## Computed mean nearest-neighbour distance, density and formation energy of crystals of space group R-3m that contain sulfur

The table lists the mean nearest-neighbour distance, density and formation energy of 21 crystals of space group R-3m that contain sulfur, calculated at the PBEsol level with VASP. The mean atomic mass listed in the table is derived from the composition rather than from the calculations.

```json
[
  {"crystal": "Pb2SO", "mean nearest-neighbour distance (Å)": 2.70, "density (g/cm³)": 9.112, "mean atomic mass (u)": 116, "formation energy (eV/atom)": -0.7308},
  {"crystal": "Pd3Pb2S2", "mean nearest-neighbour distance (Å)": 2.50, "density (g/cm³)": 9.412, "mean atomic mass (u)": 114, "formation energy (eV/atom)": -0.4445},
  {"crystal": "EuPbS2", "mean nearest-neighbour distance (Å)": 2.90, "density (g/cm³)": 7.009, "mean atomic mass (u)": 106, "formation energy (eV/atom)": -1.3730},
  {"crystal": "Sn2TeS", "mean nearest-neighbour distance (Å)": 2.95, "density (g/cm³)": 6.077, "mean atomic mass (u)": 99, "formation energy (eV/atom)": -0.3575},
  {"crystal": "Cd5Se2S3", "mean nearest-neighbour distance (Å)": 2.74, "density (g/cm³)": 6.525, "mean atomic mass (u)": 82, "formation energy (eV/atom)": -0.5018},
  {"crystal": "RbLuS2", "mean nearest-neighbour distance (Å)": 2.83, "density (g/cm³)": 5.321, "mean atomic mass (u)": 81, "formation energy (eV/atom)": -1.8543},
  {"crystal": "Hf3SnS8", "mean nearest-neighbour distance (Å)": 2.54, "density (g/cm³)": 5.608, "mean atomic mass (u)": 76, "formation energy (eV/atom)": -1.2606},
  {"crystal": "InSbS2", "mean nearest-neighbour distance (Å)": 2.83, "density (g/cm³)": 5.281, "mean atomic mass (u)": 75, "formation energy (eV/atom)": -0.2929},
  {"crystal": "SrCd4S5", "mean nearest-neighbour distance (Å)": 2.74, "density (g/cm³)": 5.524, "mean atomic mass (u)": 70, "formation energy (eV/atom)": -0.8415},
  {"crystal": "Zn3PtSiS2", "mean nearest-neighbour distance (Å)": 2.36, "density (g/cm³)": 6.832, "mean atomic mass (u)": 69, "formation energy (eV/atom)": 0.1169},
  {"crystal": "Cu2SeS", "mean nearest-neighbour distance (Å)": 2.44, "density (g/cm³)": 6.604, "mean atomic mass (u)": 60, "formation energy (eV/atom)": -0.1249},
  {"crystal": "Zr3HfS8", "mean nearest-neighbour distance (Å)": 2.53, "density (g/cm³)": 5.322, "mean atomic mass (u)": 59, "formation energy (eV/atom)": -1.3722},
  {"crystal": "ZrSn3S8", "mean nearest-neighbour distance (Å)": 2.57, "density (g/cm³)": 4.212, "mean atomic mass (u)": 59, "formation energy (eV/atom)": -0.6604},
  {"crystal": "ScInS2", "mean nearest-neighbour distance (Å)": 2.70, "density (g/cm³)": 4.301, "mean atomic mass (u)": 56, "formation energy (eV/atom)": -1.3368},
  {"crystal": "Zn4SnS5", "mean nearest-neighbour distance (Å)": 2.55, "density (g/cm³)": 5.229, "mean atomic mass (u)": 54, "formation energy (eV/atom)": -0.5115},
  {"crystal": "Al2TeS", "mean nearest-neighbour distance (Å)": 2.68, "density (g/cm³)": 4.354, "mean atomic mass (u)": 53, "formation energy (eV/atom)": -0.3442},
  {"crystal": "Cs2CdSeSO6", "mean nearest-neighbour distance (Å)": 1.97, "density (g/cm³)": 4.930, "mean atomic mass (u)": 53, "formation energy (eV/atom)": -1.4782},
  {"crystal": "ZnGeS2", "mean nearest-neighbour distance (Å)": 2.57, "density (g/cm³)": 4.806, "mean atomic mass (u)": 51, "formation energy (eV/atom)": -0.3930},
  {"crystal": "ZrSiS4", "mean nearest-neighbour distance (Å)": 2.44, "density (g/cm³)": 3.981, "mean atomic mass (u)": 41, "formation energy (eV/atom)": -0.6370},
  {"crystal": "Li4SeS", "mean nearest-neighbour distance (Å)": 2.48, "density (g/cm³)": 2.360, "mean atomic mass (u)": 23, "formation energy (eV/atom)": -1.3039},
  {"crystal": "Na2Li2SO", "mean nearest-neighbour distance (Å)": 2.36, "density (g/cm³)": 1.869, "mean atomic mass (u)": 18, "formation energy (eV/atom)": -1.1409}
]
```

No consistent trend connects the density with the formation energy in the present data. The 3 crystals that contain zinc have a mean formation energy of -0.2625 eV/atom, compared with -0.8920 eV/atom for the remaining entries.